## Calculated elastic constant C11, elastic constant C12 and minimum optical phonon frequency of crystals that contain zirconium

For 11 crystals that contain zirconium, the table gives the elastic constant C11, elastic constant C12 and minimum optical phonon frequency as calculated with rigid-ion Morse in LAMMPS.

| crystal | structure | C11 (GPa) | C12 (GPa) | min. optical phonon at Γ (cm⁻¹) |
|---|---|---|---|---|
| ZrTiNi2O6 | R3 | 316.6 | 131.7 | 158.28 |
| ZrNiO3 | R-3 | 295.8 | 129.1 | 152.43 |
| ZrO2 | rutile | 335.4 | 247.8 | 145.76 |
| ZrTiCo2O6 | R3 | 295.9 | 119.8 | 141.85 |
| ZrZn2GeO6 | R3 | 362.4 | 134.3 | 131.12 |
| BaZrFe2O6 | R3 | 286.0 | 124.0 | 120.45 |
| Ba4ZrSn3O12 | Im-3m | 289.2 | 95.2 | 99.64 |
| Ba3Zr2TiO9 | P4/mmm | 332.2 | 91.4 | 82.54 |
| Ba2SrZr3O9 | P-3m1 | 310.6 | 103.9 | 81.05 |
| Ba4Zr3SnO12 | P4/mmm | 351.0 | 85.6 | 64.60 |
| Sr4ZrO6 | R-3c | 102.5 | 59.6 | 54.99 |

The minimum optical phonon frequency and the elastic constant C12 mostly rise together: crystals with a higher minimum optical phonon frequency usually show a higher elastic constant C12. ZrTiNi2O6 and ZrO2 go against this tendency: ZrTiNi2O6 has the higher minimum optical phonon frequency of the two (158.28 cm⁻¹ against 145.76 cm⁻¹), yet its elastic constant C12, 131.7 GPa, is lower than that of ZrO2, 247.8 GPa. Among the crystals, 5 contain barium. Their minimum optical phonon frequencies average 89.66 cm⁻¹, those of the others 130.74 cm⁻¹.